Crystals that contain antimony and their estimated Vickers hardness and longitudinal speed of sound

The estimated Vickers hardness and longitudinal speed of sound given below for 15 crystals that contain antimony were obtained from PET-OMAD-S calculations performed with UPET. Unlike the other columns, the mean atomic mass is obtained from the formula alone and not from the calculations.

```
crystal             estimated Vickers hardness (GPa)  mean atomic mass (u)  longitudinal speed of sound (km/s)
In2SbAs (Pmn2_1)                                 3.2                 106.6                                3.64
In4SbAsP2 (P-42m)                                3.9                  89.7                                4.09
In6Sb2AsP3 (P3m1)                                3.4                  91.7                                3.95
Ga3InSb3As (R3m)                                 3.9                  95.5                                3.87
AlGaIn2Sb4 (P-42m)                               3.5                 101.7                                3.74
AlGa2SbP2 (P3m1)                                 5.4                  58.4                                5.21
Al7Sb4As3 (Cm)                                   4.7                  64.3                                4.89
Ga7Sb3As3P (P1)                                  5.2                  79.2                                4.42
Al2In3SbP4 (Cm)                                  4.7                  64.4                                4.96
In2SbAs (P-4m2)                                  3.2                 106.6                                3.62
Al5SbAsP3 (R3m)                                  5.3                  42.5                                6.11
In4SbAs3 (P-43m)                                 3.7                 100.7                                3.88
Ga4SbAsP2 (Pm)                                   5.6                  67.2                                4.85
Al3InSb4 (P-43m)                                 4.0                  85.4                                4.24
Ga3In3Sb2AsP3 (Cm)                               4.3                  80.4                                4.28
```

Al5SbAsP3 shows the highest longitudinal speed of sound of all entries, 6.11 km/s. At the other end of the range lies In2SbAs (P-4m2), with 3.62 km/s. There is a general tendency for the longitudinal speed of sound to decrease as the mean atomic mass increases.

A comparison of Al2In3SbP4 and Al7Sb4As3 runs against this tendency. Al2In3SbP4 has the higher mean atomic mass of the two (64.4 u against 64.3 u), while its longitudinal speed of sound (4.96 km/s) is higher than that of Al7Sb4As3 (4.89 km/s). Averaged over the 10 crystals that contain indium, the longitudinal speed of sound is 4.03 km/s. For the other crystals the average is 5.10 km/s. It should be borne in mind that these calculations give no indication of whether every crystal listed can be synthesised. Some are known only as hypothetical structures.